# A comparison of distance to the site's neighbours, density of states near the Fermi level and substitution energy among point defects in crystals that contain tellurium

The distance to the site's neighbours, density of states near the Fermi level and substitution energy shown below for 9 point defects in crystals that contain tellurium were calculated with r2SCAN+D3(BJ), with every run done in the unnamed plane-wave code.

| crystal | crystal structure | defect | mean distance to neighbours (Å) | DOS within 0.4 eV of the Fermi level (states/eV per atom) | substitution energy (eV) |
|---|---|---|---|---|---|
| WMo2SnTe8 | Pm | P-doped, cell of 24 atoms | 2.44 | 0.42 | 0.382 |
| Hf3Te2S4 | P3m1 | Nb-doped, cell of 36 atoms | 2.53 | 0.27 | 2.611 |
| Hf2TeSeS2 | P3m1 | Zr-doped, cell of 24 atoms | 2.64 | 0.17 | -0.053 |
| Cd4TeS3 | R-3m | In-doped, cell of 32 atoms | 2.71 | 0.10 | 0.050 |
| Hf3Te4S2 | P3m1 | I-doped, cell of 36 atoms | 2.94 | 0.25 | -0.279 |
| ZrTe2 | CdI2 type | Bi-doped, cell of 27 atoms | 2.99 | 0.28 | 1.689 |
| TiTe2 | CdI2 type | Bi-doped, cell of 27 atoms | 3.00 | 0.42 | 2.828 |
| ZrSnTe4 | P-3m1 | Bi-doped, cell of 24 atoms | 3.05 | 0.37 | 0.454 |
| In3Te4 | R-3m | Pb-doped, cell of 28 atoms | 3.13 | 0.21 | 0.153 |

I-doped Hf3Te4S2 and Bi-doped TiTe2 mark the lower and upper limits of the substitution energy, with -0.279 eV and 2.828 eV respectively. Sorting the table by density of states near the Fermi level shows the substitution energy mostly increasing along with it.

The rule does not hold for every pair. Although P-doped WMo2SnTe8 has the higher density of states near the Fermi level (0.42 states/eV per atom, compared with 0.27 states/eV per atom for Nb-doped Hf3Te2S4), its substitution energy of 0.382 eV is lower than the 2.611 eV of Nb-doped Hf3Te2S4. I-doped Hf3Te4S2 and In-doped Cd4TeS3 also go against the tendency: I-doped Hf3Te4S2 has the higher density of states near the Fermi level (0.25 states/eV per atom against 0.10 states/eV per atom), yet its substitution energy is lower than that of In-doped Cd4TeS3 (-0.279 eV against 0.050 eV).

Each defect is neutral, and its energy is for atoms exchanged with the pure elements.